# Electron affinity, energy above the bulk and ionisation energy of sheets that contain zinc

For 8 sheets that contain zinc, the electron affinity, energy above the bulk and ionisation energy below were computed with r2SCAN+D3(BJ) using GPAW.

| crystal | form | electron affinity (eV) | energy above the bulk (J/m²) | ionisation energy (eV) |
|---|---|---|---|---|
| ZnPS3 | single layer | 3.61 | 0.30 | 6.327 |
| ZnCdH4O4 | single layer | 1.46 | 0.59 | 4.333 |
| ZnCdBr2Cl2 | single layer | 3.35 | 0.19 | 7.572 |
| ZnGeCl6 | 2 layers | 5.03 | 0.18 | 8.018 |
| MgZnI4 | single layer | 4.02 | 0.20 | 6.566 |
| TiZnAs2S8 | single layer | 5.53 | 0.28 | 6.213 |
| ZnI2 | 3 layers | 3.20 | 0.20 | 6.260 |
| Zn3CdCl8 | single layer | 3.08 | 0.20 | 8.165 |

Of all entries, Zn3CdCl8 has the highest ionisation energy, at 8.165 eV, while ZnCdH4O4 has the lowest, at 4.333 eV. Where the ionisation energy is higher, the energy above the bulk tends to be lower.

Zn3CdCl8 goes against this: its ionisation energy is higher than that of ZnCdBr2Cl2 (8.165 eV against 7.572 eV), yet its energy above the bulk is higher (0.20 J/m² against 0.19 J/m²). The 3 crystals that contain chlorine have a mean ionisation energy of 7.918 eV, the others one of 5.940 eV.